Mean nearest-neighbour distance, minimum direct gap, ionisation energy and electron affinity of films that contain lithium

The table below lists the mean nearest-neighbour distance, minimum direct gap, ionisation energy and electron affinity of 8 films that contain lithium, as calculated with PBEsol in VASP 6.6.1.

```
crystal,crystal structure,film,mean nearest-neighbour distance (Å),minimum direct gap (eV),ionisation energy (eV),electron affinity (eV)
BaLiGaP2(100),I-4m2,4.0 Å,2.46,0.87,3.6,2.7
LiZnN(110),half-Heusler,8.6 Å,2.05,0.63,3.9,3.2
Li3N(10-10),P6/mmm,9.4 Å,2.01,1.14,2.9,1.9
Li2ZrN2(10-11),P-3m1,10.0 Å,1.98,1.45,3.5,2.3
Li2O(111),antifluorite,13.2 Å,1.98,3.02,3.9,0.9
Li2PtF6(001),P4_2/mnm,13.7 Å,1.94,2.32,6.9,4.6
LiNbO3(11-20),R3c,5.1 Å,1.85,3.56,6.4,2.8
LiAlO2(001),P4_12_12,6.3 Å,1.74,3.83,6.4,2.5
```

Comparing the columns shows that a smaller minimum direct gap mostly accompanies a larger mean nearest-neighbour distance, even if the pattern has exceptions. One exception is BaLiGaP2(100) compared with LiZnN(110). Although the mean nearest-neighbour distance of BaLiGaP2(100) is larger, at 2.46 Å against 2.05 Å, its minimum direct gap of 0.87 eV is larger than the 0.63 eV of LiZnN(110). Looking at the minimum direct gap column, LiAlO2(001) stands at the top with 3.83 eV, whereas LiZnN(110), at 0.63 eV, has the smallest minimum direct gap of the table. For the 3 entries that contain oxygen, the minimum direct gap averages 3.47 eV, compared with 1.28 eV for all other entries.